Below are 10 crystals of space group P4_2/mnm that contain oxygen. For each one the table gives the lattice parameter a, longitudinal speed of sound, Debye temperature and bulk modulus, as calculated with MACE-MPA-0 in MACE 0.3.16.

```json
[
  {"crystal": "CaBi2O6", "a (Å)": 5.1056, "longitudinal speed of sound (km/s)": 4.72, "elastic Debye temperature (K)": 340.5, "bulk modulus (GPa)": 95},
  {"crystal": "GeO2", "a (Å)": 4.4798, "longitudinal speed of sound (km/s)": 7.95, "elastic Debye temperature (K)": 721.4, "bulk modulus (GPa)": 204},
  {"crystal": "Be3B2O6", "a (Å)": 4.3547, "longitudinal speed of sound (km/s)": 10.44, "elastic Debye temperature (K)": 1021.0, "bulk modulus (GPa)": 194},
  {"crystal": "CdBi2O6", "a (Å)": 5.0885, "longitudinal speed of sound (km/s)": 4.59, "elastic Debye temperature (K)": 323.9, "bulk modulus (GPa)": 106},
  {"crystal": "Ni2TeO6", "a (Å)": 4.6703, "longitudinal speed of sound (km/s)": 6.06, "elastic Debye temperature (K)": 501.9, "bulk modulus (GPa)": 127},
  {"crystal": "ZnO", "a (Å)": 5.6256, "longitudinal speed of sound (km/s)": 5.46, "elastic Debye temperature (K)": 347.5, "bulk modulus (GPa)": 114},
  {"crystal": "HfO2", "a (Å)": 4.8682, "longitudinal speed of sound (km/s)": 6.17, "elastic Debye temperature (K)": 478.1, "bulk modulus (GPa)": 211},
  {"crystal": "Ta2ZnO6", "a (Å)": 4.8078, "longitudinal speed of sound (km/s)": 6.01, "elastic Debye temperature (K)": 467.1, "bulk modulus (GPa)": 182},
  {"crystal": "Ti2Sn3O10", "a (Å)": 4.7530, "longitudinal speed of sound (km/s)": 7.18, "elastic Debye temperature (K)": 574.0, "bulk modulus (GPa)": 177},
  {"crystal": "NbO2", "a (Å)": 4.9861, "longitudinal speed of sound (km/s)": 7.60, "elastic Debye temperature (K)": 521.0, "bulk modulus (GPa)": 230}
]
```

- Crystals with a higher Debye temperature tend to have a higher longitudinal speed of sound as well, though there are exceptions.
- Counterexample: Ni2TeO6, Debye temperature 501.9 K, longitudinal speed of sound 6.06 km/s, against HfO2, Debye temperature 478.1 K, longitudinal speed of sound 6.17 km/s. The Debye temperature is higher for Ni2TeO6, the longitudinal speed of sound lower.
- The table spans longitudinal speed of sound values from 4.59 km/s for CdBi2O6 up to 10.44 km/s for Be3B2O6.